**Point defects in crystals that contain oxygen: change in volume per atom and distance to the site's neighbours**

Listed are 6 point defects in crystals that contain oxygen together with their change in volume per atom and distance to the site's neighbours. The numbers come from calculations with PBEsol, run in VASP.

```
crystal  crystal structure                                         defect  change in volume (%)  mean distance to neighbours (Å)
ZnCdO2                P3m1                     Ga-doped, cell of 36 atoms                 0.185                            1.900
YVO4              I4_1/amd                                         25% Ta                 2.490                            1.845
Al2O3                  R-3                                         25% Ge                 9.399                            2.096
NiAuO2               P-4m2                                       6.25% Cl                 4.074                            2.091
Cs2O                  R-3m  25% F, +2% biaxial strain in the (0001) plane                30.491                            2.939
WMoO6                 P4mm                                        8.33% N                 0.763                            1.808
```

The largest change in volume per atom in the table belongs to Cs2O with 25% F, at 30.491 %. At the other end, Ga-doped ZnCdO2 has the smallest change in volume per atom, at 0.185 %. The distance to the site's neighbours mostly follows the change in volume per atom. Crystals whose change in volume per atom is larger generally show a larger distance to the site's neighbours. YVO4 with 25% Ta runs against this trend. Its change in volume per atom is larger than that of Ga-doped ZnCdO2 (2.490 % against 0.185 %), yet its distance to the site's neighbours is smaller (1.845 Å against 1.900 Å).